**Results for crystals that contain selenium: effective electron mass and band gap**

The table below lists effective electron mass and band gap for 10 crystals that contain selenium, all calculated with LDA in Elk 10.4.9. The crystal structures had been relaxed beforehand with PBEsol. Expect the LDA band gaps to sit somewhat below measured values, as they usually do.

```
crystal              electron mass (mₑ)  band gap (eV)
CdSe (wurtzite)                    0.04           0.38
ZnCd5Se4S2 (P3m1)                  0.06           0.44
LiSbSe2 (R-3m)                     0.16           0.50
Cd3PbSeS3 (P3m1)                   0.25           0.93
K2Se (antifluorite)                0.30           1.94
Mg2SeS (P4/mmm)                    0.31           2.01
Y2Se3 (P-3m1)                      0.38           0.98
Mg3SeS2 (P-6m2)                    0.46           1.83
Ca3SeS2 (P-6m2)                    0.57           1.69
Ba3SeS2 (P-6m2)                    0.60           1.94
```

For effective electron mass, the range runs from 0.04 mₑ for CdSe up to 0.60 mₑ for Ba3SeS2. In most cases a larger effective electron mass goes along with a larger band gap.

Compare Ca3SeS2 with Mg2SeS: Ca3SeS2 has the larger effective electron mass, 0.57 mₑ against 0.31 mₑ, and still its band gap is smaller, 1.69 eV against 2.01 eV. Taking the 3 crystals that contain cadmium as one group, their mean effective electron mass is 0.12 mₑ, while the rest of the table averages 0.40 mₑ.